### Computed mean nearest-neighbour distance, minimum direct gap and shear modulus for crystals that contain aluminium

For 8 crystals that contain aluminium, the mean nearest-neighbour distance, minimum direct gap and shear modulus given below were calculated with rVV10 in the unnamed plane-wave code.

```
crystal    structure  mean nearest-neighbour distance (Å)  minimum direct gap (eV)  shear modulus (GPa)
AlSnTe3        P-31m                                2.833                    0.419                 7.98
Zn2Al2Se5      P-3m1                                2.482                    0.533                20.05
AlBP2          P-4m2                                2.136                    0.905                76.54
SrAlSiH         P3m1                                2.123                    1.299                40.07
AlInP2         P-4m2                                2.448                    1.392                37.67
Al2Se5          C2/m                                2.452                    1.397                13.73
GaAlP2         P-4m2                                2.388                    1.718                49.02
AlB5N6         P-62m                                1.493                    3.749                71.32
```

AlSnTe3 has the largest mean nearest-neighbour distance in the table, at 2.833 Å, and AlB5N6 the smallest, at 1.493 Å. Ordered by mean nearest-neighbour distance, the crystals fall roughly into the reverse order of shear modulus. Zn2Al2Se5 is an exception: its mean nearest-neighbour distance is larger than that of Al2Se5 (2.482 Å against 2.452 Å), yet its shear modulus is higher (20.05 GPa against 13.73 GPa). AlBP2 and SrAlSiH are almost alike in mean nearest-neighbour distance, at 2.136 Å and 2.123 Å, while their values of shear modulus, 76.54 GPa and 40.07 GPa, are well apart.